Crystals of space group Im-3m that contain selenium, calculated lattice parameter a and density

Calculated values (PBE, VASP 6.6.1) of the lattice parameter a and density are tabulated for 9 crystals of space group Im-3m that contain selenium.

| crystal | a (Å) | density (g/cm³) |
|---|---|---|
| Se | 5.322 | 5.2 |
| ZrSe3 | 5.637 | 6.1 |
| GaSe3 | 5.647 | 5.8 |
| SiSe4 | 6.132 | 5.0 |
| WSe4 | 6.163 | 7.1 |
| GaSe4 | 6.213 | 5.3 |
| AsSe4 | 6.268 | 5.3 |
| SnSe4 | 6.502 | 5.2 |
| Ge3Se5 | 6.922 | 6.1 |

Ge3Se5 has the largest lattice parameter a (6.922 Å) and Se the smallest lattice parameter a (5.322 Å). Sorting by the lattice parameter a gives no clear ordering of the density.